Calculated mean nearest-neighbour distance and surface energy for films with (010) faces

SevenNet-0 calculations with SevenNet were performed for 10 films with (010) faces, and the resulting mean nearest-neighbour distance and surface energy are given in the table.

\begin{tabular}{lrrrr}
\hline
crystal & crystal structure & film & mean nearest-neighbour distance (Å) & surface energy (J/m²) \\
\hline
InTe(010) & C2/m & 8.9 Å & 2.9307 & -0.03 \\
YTaO4(010) & P2/c & 5.4 Å & 1.9584 & 0.57 \\
Al2AsP(010) & Cm & 9.9 Å & 2.3715 & 0.70 \\
HfSn3O8(010) & Cmmm & 6.9 Å & 2.0208 & 0.90 \\
HfSnO4(010) & Cmmm & 6.9 Å & 2.0098 & 0.90 \\
In2O3(010) & Pbcn & 5.5 Å & 2.1032 & 1.06 \\
LuTaO4(010) & C2/c & 16.3 Å & 1.9527 & 1.26 \\
Ti2CN(010) & Pmmn & 8.5 Å & 2.0723 & 1.56 \\
TiVSi4(010) & Amm2 & 5.2 Å & 2.4951 & 1.74 \\
TiMo(010) & Cmmm & 4.7 Å & 2.6244 & 2.35 \\
\hline
\end{tabular}

The mean nearest-neighbour distances range from 1.9527 Å for LuTaO4(010) to 2.9307 Å for InTe(010). The mean nearest-neighbour distances are not ordered in any evident manner by the surface energies.